Computed density and mean nearest-neighbour distance for crystals of space group C2/m

For 12 crystals of space group C2/m I ran PBE calculations in CP2K to get the density and mean nearest-neighbour distance. The values are in the table. The mean atomic mass is fixed by the formula, so it is not part of the calculated results. With PBE, volumes tend to come out a little above measured values, which pushes densities a little down.

```json
[
  {"crystal": "FeCuB8", "density (g/cm³)": 4.316, "mean atomic mass (u)": 20.59, "mean nearest-neighbour distance (Å)": 1.757},
  {"crystal": "Y2Ti2O7", "density (g/cm³)": 3.860, "mean atomic mass (u)": 35.05, "mean nearest-neighbour distance (Å)": 1.915},
  {"crystal": "Sr4NbAsO8", "density (g/cm³)": 4.965, "mean atomic mass (u)": 46.16, "mean nearest-neighbour distance (Å)": 2.168},
  {"crystal": "Lu2Si2O7", "density (g/cm³)": 6.081, "mean atomic mass (u)": 47.10, "mean nearest-neighbour distance (Å)": 1.747},
  {"crystal": "Zr3CN2", "density (g/cm³)": 6.903, "mean atomic mass (u)": 52.28, "mean nearest-neighbour distance (Å)": 2.310},
  {"crystal": "Si2Sn", "density (g/cm³)": 3.858, "mean atomic mass (u)": 58.29, "mean nearest-neighbour distance (Å)": 2.445},
  {"crystal": "Hf2V2CN3", "density (g/cm³)": 10.209, "mean atomic mass (u)": 64.11, "mean nearest-neighbour distance (Å)": 2.077},
  {"crystal": "Ba2BiSbO6", "density (g/cm³)": 6.975, "mean atomic mass (u)": 70.14, "mean nearest-neighbour distance (Å)": 2.233},
  {"crystal": "In2BSb2P", "density (g/cm³)": 5.704, "mean atomic mass (u)": 85.82, "mean nearest-neighbour distance (Å)": 2.431},
  {"crystal": "TaAsP", "density (g/cm³)": 9.190, "mean atomic mass (u)": 95.62, "mean nearest-neighbour distance (Å)": 2.558},
  {"crystal": "HfGa6W", "density (g/cm³)": 9.892, "mean atomic mass (u)": 97.58, "mean nearest-neighbour distance (Å)": 2.704},
  {"crystal": "CuAu2Sn3", "density (g/cm³)": 9.954, "mean atomic mass (u)": 135.60, "mean nearest-neighbour distance (Å)": 2.749}
]
```

Of all rows, CuAu2Sn3 shows the largest mean nearest-neighbour distance, at 2.749 Å. The smallest mean nearest-neighbour distance belongs to Lu2Si2O7, at 1.747 Å. Where the mean nearest-neighbour distance is larger, the mean atomic mass is usually higher too. The rule is not strict. Compare Y2Ti2O7 and Lu2Si2O7. The mean nearest-neighbour distance of Y2Ti2O7 is larger (1.915 Å against 1.747 Å), and still its mean atomic mass is lower (35.05 u against 47.10 u).